# Defect formation energy and outward shift of the neighbours of point defects in crystals that contain gallium

VASP calculations at the PBEsol level supplied the defect formation energy and outward shift of the neighbours of the 13 point defects in crystals that contain gallium collected here.

| crystal | crystal structure | defect | defect formation energy (eV) | mean outward shift of neighbours (Å) |
|---|---|---|---|---|
| Al3GaIn2N6 | Cm | Al vacancy (site 1 of 3), cell of 35 atoms | 9.427 | 0.255 |
| GaIn3Sb2As2 | Pm | In vacancy (site 2 of 3), cell of 31 atoms | 1.389 | -0.535 |
| AlGaIn2Sb4 | R3m | Ga vacancy, cell of 31 atoms | 1.855 | -0.332 |
| GaCuO2 | P6_3/mmc | Cu vacancy, cell of 31 atoms | 1.186 | 0.048 |
| AlGa2P3 | I-4m2 | Al vacancy, cell of 29 atoms | 4.881 | -0.202 |
| AlGa2InO6 | R3 | In vacancy, cell of 39 atoms | 7.963 | 0.108 |
| GaIn2Te3 | P-3m1 | Te-on-In antisite, cell of 24 atoms | 0.898 | 0.069 |
| Al2Ga6AsP7 | P3m1 | Al vacancy (next to 4 P), cell of 47 atoms | 4.787 | -0.222 |
| AlGaSbP | P3m1 | P-on-Ga antisite, cell of 36 atoms | 1.951 | 0.020 |
| Ga4InN5 | I-4 | N vacancy (next to 3 Ga and 1 In), cell of 29 atoms | 3.092 | -0.040 |
| Ga2In4As3P3 | Cm | As-on-P antisite (site 3 of 3), cell of 24 atoms | -0.031 | 0.056 |
| GaIn5P6 | P-4m2 | In vacancy (site 3 of 3), cell of 23 atoms | 4.264 | -0.215 |
| Al2GaSbAs2 | P3m1 | Ga-on-Al antisite (next to 1 As and 3 Sb), cell of 24 atoms | 0.021 | -0.009 |

Knowing the defect formation energy of a crystal here says little about its outward shift of the neighbours. Across the table, defect formation energies run from -0.031 eV for the As-on-P antisite in Ga2In4As3P3 to 9.427 eV for the Al vacancy in Al3GaIn2N6. Averaged over the 4 crystals that contain antimony, the defect formation energy comes to 1.304 eV. For the others it is 4.052 eV. Each defect is neutral, and any atom added or removed is taken from or given to the pure element.